Point defects in crystals that contain titanium and their gap between filled and empty levels and maximum atomic spin moment

The table lists the gap between filled and empty levels and maximum atomic spin moment of 7 point defects in crystals that contain titanium. We calculate all values with PBEsol in SIESTA. The calculations use crystal structures that we relax beforehand with r2SCAN.

| crystal | crystal structure | defect | gap between filled and empty levels (eV) | max. spin moment of an atom (μB) |
|---|---|---|---|---|
| Ti2GaPt2Sb | I-42d | V-doped, cell of 24 atoms | 0.0 | 1.4 |
| TiPN3 | Amm2 | V-doped, cell of 30 atoms | 0.1 | 0.7 |
| Rb2TiCu2S4 | P4_2/mcm | 6.25% P | 0.2 | 0.4 |
| SrTiO3 | I4/mcm | Mn-doped, cell of 40 atoms | 1.4 | 2.6 |
| TiGeO4 | Cmmm | 25% N | 0.4 | 0.7 |
| Sr2ZrTiO6 | I4/m | Zr-on-Sr antisite, cell of 40 atoms | 0.0 | 0.5 |
| TiSiC2 | P3m1 | 6.25% B | 0.1 | 0.3 |

Taking the 3 crystals that contain oxygen as one group, we obtain a mean gap between filled and empty levels of 0.6 eV. The other crystals give 0.1 eV. In this table, the maximum atomic spin moment and the gap between filled and empty levels show no clear relation.